Computed change in volume per atom and distance to the site's neighbours for a set of point defects in crystals that contain zirconium

Each of the 10 point defects in crystals that contain zirconium in the table has its change in volume per atom and distance to the site's neighbours from a calculation with PET-OMAD-S, run in UPET.

```
crystal	crystal structure	defect	change in volume (%)	mean distance to neighbours (Å)
ZrAs	P6_3/mmc	Si-doped, cell of 32 atoms	-0.09	2.747
ZrHfAl6	I4mm	11.1% Sc	0.09	2.878
ZrHf3O8	I-42m	8.33% Si	-1.05	1.690
ZrO2	P4_2/nmc	Y-doped, cell of 24 atoms	1.43	2.279
ZrHf6N7	C2/m	14.3% C	1.06	2.245
ZrHfCO	R3m	N-doped, cell of 28 atoms	-0.17	2.306
Zr2Al4C5	R-3m	25% Cd	5.63	2.315
Zr2CN	R-3m	Mo-doped, cell of 28 atoms	-1.36	2.288
ZrTi2N3	I4/mmm	Nb-doped, cell of 30 atoms	0.72	2.215
LiZrAlPd	F-43m	Mg-doped, cell of 32 atoms	1.06	2.799
```

Of all entries, Zr2Al4C5 with 25% Cd shows the largest change in volume per atom and Mo-doped Zr2CN the smallest change in volume per atom. Knowing the change in volume per atom of a crystal here says little about its distance to the site's neighbours. Among the 3 crystals that contain aluminium, the mean change in volume per atom is 2.26 %. The other crystals give a mean of 0.08 %.